## Calculated elastic constant C11, Debye temperature and density of crystals that contain oxygen

What follows is a set of 13 crystals that contain oxygen, with the elastic constant C11, Debye temperature and density of each worked out by calculation with MACE-MPA-0+D3(BJ) in MACE 0.3.16.

| crystal | structure | C11 (GPa) | elastic Debye temperature (K) | density (g/cm³) |
|---|---|---|---|---|
| ScGaO3 | R3c | 319.48 | 596.03 | 5.0 |
| Sr2YFeO6 | Fm-3m | 223.60 | 480.26 | 5.2 |
| Na2ScH4ClO4 | P4/nmm | 31.28 | 285.48 | 2.0 |
| LuAl2GaO6 | R3 | 359.31 | 587.95 | 6.6 |
| Mg3ZnGe2O8 | P-3m1 | 160.50 | 487.54 | 4.4 |
| La2AlGaO6 | R-3 | 320.24 | 544.58 | 6.8 |
| Cs2MgS2O6 | R-3m | 109.08 | 308.67 | 4.0 |
| Na2GaH4ClO4 | P4/nmm | 40.20 | 335.31 | 2.5 |
| MgZn2CdO4 | R3m | 170.70 | 349.57 | 5.3 |
| BaSr2Ti4PbO12 | P4/mmm | 326.70 | 594.37 | 6.1 |
| Mg4SiGeO8 | F-43m | 286.79 | 799.55 | 3.9 |
| MgZnAl4O8 | F-43m | 289.20 | 783.55 | 4.0 |
| LaAl2GaO6 | R3 | 343.56 | 592.98 | 5.7 |

- Of all the crystals here, La2AlGaO6 has the highest density, at 6.8 g/cm³, and Na2ScH4ClO4 the lowest density, at 2.0 g/cm³.
- The elastic constant C11 and the density move together for most of these crystals, a higher elastic constant C11 generally coming with a higher density.
- One pair that breaks the pattern is Mg4SiGeO8 and Mg3ZnGe2O8. Although Mg4SiGeO8 has a higher elastic constant C11 (286.79 GPa, compared with 160.50 GPa for Mg3ZnGe2O8), its density is lower (3.9 g/cm³, compared with 4.4 g/cm³).
- A mean density of 5.8 g/cm³ for the 4 crystals that contain aluminium compares with 4.3 g/cm³ for all the others.